Outward shift of the neighbours and maximum shift of a host atom for a set of point defects in crystals that contain aluminium

This table holds calculated outward shift of the neighbours and maximum shift of a host atom for 13 point defects in crystals that contain aluminium. The method is SevenNet-0+D3(BJ), the program SevenNet.

| crystal | crystal structure | defect | mean outward shift of neighbours (Å) | max. shift of a host atom (Å) |
|---|---|---|---|---|
| Mg3AlGaO6 | R3m | Ga vacancy, cell of 43 atoms | 0.29 | 1.005 |
| AlIn3N4 | Pm | In-on-Al antisite, cell of 32 atoms | 0.23 | 0.246 |
| AlGa2N3 | I-4m2 | Ga-on-Al antisite, cell of 30 atoms | 0.06 | 0.056 |
| AlN | wurtzite | Al vacancy, cell of 35 atoms | 0.14 | 0.308 |
| Sr6AlGaN6 | P-6 | N vacancy (next to 1 Ga), cell of 27 atoms | −0.07 | 0.221 |
| YSc2AlN4 | R3m | Y vacancy, cell of 31 atoms | 0.08 | 0.135 |
| AlAs | zinc blende | As vacancy, cell of 31 atoms | −0.49 | 0.493 |
| Al3Ga2As5 | R3m | As-on-Ga antisite (site 2 of 2), cell of 30 atoms | 0.05 | 0.052 |
| Al2GaIn2P5 | Pm | Al-on-P antisite (site 6 of 10), cell of 40 atoms | 0.11 | 0.284 |
| Al2AsP | P-4m2 | P vacancy, cell of 63 atoms | −0.39 | 0.394 |
| La2CrAlO6 | R-3 | Cr vacancy, cell of 39 atoms | 0.08 | 0.250 |
| AlGaInP3 | Cm | In-on-P antisite (next to 2 Al, 1 Ga and 1 In), +1.6% biaxial strain in the (100) plane, cell of 36 atoms | 0.23 | 0.271 |
| Al2In3P5 | Imm2 | In-on-Al antisite, cell of 30 atoms | 0.15 | 0.163 |

Of all entries, the Ga vacancy in Mg3AlGaO6 has the largest maximum shift of a host atom (1.005 Å) and the As-on-Ga antisite in Al3Ga2As5 the smallest (0.052 Å). Sorting by maximum shift of a host atom leaves the outward shift of the neighbours without any clear pattern.